This data set lists the maximum zone-centre phonon frequency without LO shift, minimum optical phonon frequency and bulk modulus of 12 crystals of space group R-3m, all calculated with PET-OMAD-S in UPET.

```
crystal   max. phonon at Γ, no LO shift (cm⁻¹)  min. optical phonon at Γ (cm⁻¹)  bulk modulus (GPa)
CsLaS2                                   220.7                               54               38.69
CsYTe2                                   175.6                               54               28.25
CdPbTe2                                  123.1                               56               45.59
Y6ScAlN8                                 604.8                               58              174.00
CsYS2                                    265.5                               62               44.36
CsYSe2                                   207.1                               63               37.49
InAgSe2                                  158.0                               64               68.88
Hf2AgN3                                  689.3                               67              186.56
YScAl2N4                                 706.7                              107              203.81
Ta2CS                                    693.5                              142              203.12
Ni3O2                                    686.5                              157              112.03
MoSiN2                                   696.4                              209              313.25
```

As a rule, though not without exceptions, the crystals whose minimum optical phonon frequency is higher are also those whose bulk modulus is higher. Set against CdPbTe2, CsYSe2 breaks the pattern: with 63 cm⁻¹ its minimum optical phonon frequency is higher than the 56 cm⁻¹ of CdPbTe2, but with 37.49 GPa its bulk modulus is lower than the 45.59 GPa of CdPbTe2. The same kind of departure appears when InAgSe2 is compared with Y6ScAlN8. The minimum optical phonon frequency of InAgSe2 is higher, at 64 cm⁻¹ versus 58 cm⁻¹, while its bulk modulus is lower, at 68.88 GPa versus 174.00 GPa. In the series CsYS2 62 cm⁻¹, CsYSe2 63 cm⁻¹, CsYTe2 54 cm⁻¹, where only one element changes as it moves down its group, the minimum optical phonon frequency does not change in one direction throughout.